## Lithium interstitials in crystals that contain oxygen: defect formation energy, density of states near the Fermi level and maximum atomic spin moment

The table holds calculated defect formation energy, density of states near the Fermi level and maximum atomic spin moment for 7 lithium interstitials in crystals that contain oxygen. All runs used PBEsol in VASP 6.6.1.

```
crystal    crystal structure                             defect  defect formation energy (eV)  DOS within 0.4 eV of the Fermi level (states/eV per atom)  max. spin moment of an atom (μB)
Mg6ZnCrO8             P4/mmm  Li interstitial, cell of 33 atoms                           4.0                                                       0.09                              3.47
Cr2FeO4               spinel  Li interstitial, cell of 29 atoms                          -0.1                                                       0.26                              3.20
Cr3WO8                  Cmmm  Li interstitial, cell of 25 atoms                          -1.5                                                       0.30                              2.56
VO2                 P4_2/mnm  Li interstitial, cell of 25 atoms                          -1.6                                                       0.49                              1.18
Fe2O3                   R-3c  Li interstitial, cell of 41 atoms                          -1.1                                                       0.74                              0.90
NiAuO2              P6_3/mmc  Li interstitial, cell of 33 atoms                          -0.6                                                       0.52                              0.89
CoNiO3                   R-3  Li interstitial, cell of 41 atoms                          -1.7                                                       0.51                              0.86
```

The maximum atomic spin moment is largest for the Li interstitial in Mg6ZnCrO8 and smallest for the Li interstitial in CoNiO3, at 3.47 μB and 0.86 μB respectively. Where the maximum atomic spin moment is larger, the density of states near the Fermi level is usually lower. Compare the Li interstitial in Fe2O3 with the Li interstitial in CoNiO3: the Li interstitial in Fe2O3 has the larger maximum atomic spin moment (0.90 μB versus 0.86 μB), but a density of states near the Fermi level (0.74 states/eV per atom) that is higher than that of the Li interstitial in CoNiO3 (0.51 states/eV per atom). For the 3 entries that contain chromium, the mean maximum atomic spin moment comes to 3.08 μB. For the others it is 0.96 μB. Defect energies are for neutral defects, with atoms exchanged with the pure elements.